# Computed distance to the site's neighbours, change in volume per atom and substitution energy of selected vanadium-doped crystals

The following table summarises the distance to the site's neighbours, change in volume per atom and substitution energy of 15 vanadium-doped crystals, each calculated with PET-OMat-S as implemented in UPET.

<table>
<tr><th>crystal</th><th>crystal structure</th><th>defect</th><th>mean distance to neighbours (Å)</th><th>change in volume (%)</th><th>substitution energy (eV)</th></tr>
<tr><td>HfTi2N3</td><td>P-3m1</td><td>V-doped, cell of 24 atoms</td><td>2.161</td><td>−0.6</td><td>1.55</td></tr>
<tr><td>GaP</td><td>zinc blende</td><td>V-doped, cell of 54 atoms</td><td>2.385</td><td>0.2</td><td>1.23</td></tr>
<tr><td>Ti3CoCuRu</td><td>P4mm</td><td>V-doped, cell of 24 atoms</td><td>2.781</td><td>−0.7</td><td>0.85</td></tr>
<tr><td>Zr2Ta5C7</td><td>C2/m</td><td>V-doped, cell of 28 atoms</td><td>2.242</td><td>−0.9</td><td>0.84</td></tr>
<tr><td>Mg3WN4</td><td>Pmn2_1</td><td>V-doped, cell of 32 atoms</td><td>1.832</td><td>−1.1</td><td>0.84</td></tr>
<tr><td>Ti2GeC</td><td>P6_3/mmc</td><td>V-doped, cell of 32 atoms</td><td>2.067</td><td>−0.7</td><td>0.68</td></tr>
<tr><td>Hg3Te2S</td><td>P3m1</td><td>V-doped, cell of 24 atoms</td><td>2.648</td><td>−1.6</td><td>0.43</td></tr>
<tr><td>Nb</td><td>bcc</td><td>V-doped, cell of 32 atoms</td><td>2.830</td><td>−0.7</td><td>0.28</td></tr>
<tr><td>NbCo2</td><td>cubic Laves</td><td>V-doped, cell of 24 atoms</td><td>2.776</td><td>−0.9</td><td>0.25</td></tr>
<tr><td>NbRu2Mo</td><td>P4/mmm</td><td>V-doped, cell of 32 atoms</td><td>2.757</td><td>−0.9</td><td>−0.07</td></tr>
<tr><td>TaB2</td><td>P6/mmm</td><td>V-doped, cell of 24 atoms</td><td>2.404</td><td>−1.4</td><td>−0.24</td></tr>
<tr><td>Si2GeC</td><td>R3m</td><td>V-doped, cell of 28 atoms</td><td>2.221</td><td>0.0</td><td>−0.27</td></tr>
<tr><td>PtMo3</td><td>Pm-3n</td><td>V-doped, cell of 32 atoms</td><td>2.894</td><td>−0.4</td><td>−0.37</td></tr>
<tr><td>Cu2ZnSnS4</td><td>I-4</td><td>V-doped, cell of 32 atoms</td><td>2.266</td><td>−2.0</td><td>−0.76</td></tr>
<tr><td>TaMoN2</td><td>P-6</td><td>V-doped, cell of 36 atoms</td><td>2.120</td><td>−0.7</td><td>−1.55</td></tr>
</table>

At the two ends of the range in distance to the site's neighbours are V-doped PtMo3, with 2.894 Å, and V-doped Mg3WN4, with 1.832 Å. No clear trend links the substitution energy to the distance to the site's neighbours in this table. Although the distance to the site's neighbours of V-doped GaP (2.385 Å) is close to that of V-doped TaB2 (2.404 Å), the two differ clearly in substitution energy, with 1.23 eV and −0.24 eV. The energies listed are for neutral defects, where atoms are exchanged with the pure elements.